## Outward shift of the neighbours and defect formation energy of point defects in crystals that contain indium: calculated values

The table below gives the outward shift of the neighbours and defect formation energy of 12 point defects in crystals that contain indium, calculated with PET-OMAD-S in UPET.

<table>
<tr><th>crystal</th><th>crystal structure</th><th>defect</th><th>mean outward shift of neighbours (Å)</th><th>defect formation energy (eV)</th></tr>
<tr><td>In3Sb2As</td><td>P-3m1</td><td>As-on-In antisite (next to 6 Sb), cell of 24 atoms</td><td>-0.09</td><td>0.19</td></tr>
<tr><td>YSc2InN4</td><td>P2/m</td><td>In-on-Sc antisite (site 1 of 2), cell of 32 atoms</td><td>0.06</td><td>4.69</td></tr>
<tr><td>In2Ag9Sn</td><td>Cmmm</td><td>Ag vacancy (site 2 of 4), cell of 23 atoms</td><td>-0.03</td><td>0.57</td></tr>
<tr><td>In4CuAg</td><td>I422</td><td>Ag vacancy, cell of 23 atoms</td><td>-0.11</td><td>0.38</td></tr>
<tr><td>LuInPd</td><td>P-62m</td><td>Pd-on-Lu antisite, cell of 27 atoms</td><td>-0.07</td><td>1.50</td></tr>
<tr><td>Sc2In</td><td>P6_3/mmc</td><td>In vacancy, cell of 35 atoms</td><td>-0.19</td><td>1.14</td></tr>
<tr><td>InSb</td><td>Cmcm</td><td>In vacancy (site 2 of 2), cell of 23 atoms</td><td>-0.04</td><td>0.63</td></tr>
<tr><td>Al2Ga3InP3N3</td><td>P31m</td><td>N vacancy, cell of 35 atoms</td><td>0.04</td><td>2.30</td></tr>
<tr><td>GaInAs2</td><td>R3m</td><td>In-on-Ga antisite, cell of 28 atoms</td><td>0.14</td><td>0.12</td></tr>
<tr><td>RbIn2Au4</td><td>I4/mcm</td><td>In-on-Au antisite, cell of 28 atoms</td><td>0.03</td><td>0.11</td></tr>
<tr><td>AlIn2Sb2As</td><td>P3m1</td><td>In-on-Al antisite, cell of 24 atoms</td><td>0.12</td><td>0.21</td></tr>
<tr><td>In2AsP</td><td>P-4m2</td><td>As vacancy, cell of 31 atoms</td><td>-0.36</td><td>2.25</td></tr>
</table>

In the table, the In-on-Ga antisite in GaInAs2 has the largest outward shift of the neighbours and the As vacancy in In2AsP the smallest outward shift of the neighbours, with values of 0.14 Å and -0.36 Å respectively. The outward shift of the neighbours does not follow the defect formation energy in any clear way here. I have treated the defects as neutral, and the energies are stated relative to the pure elements, with which atoms are exchanged.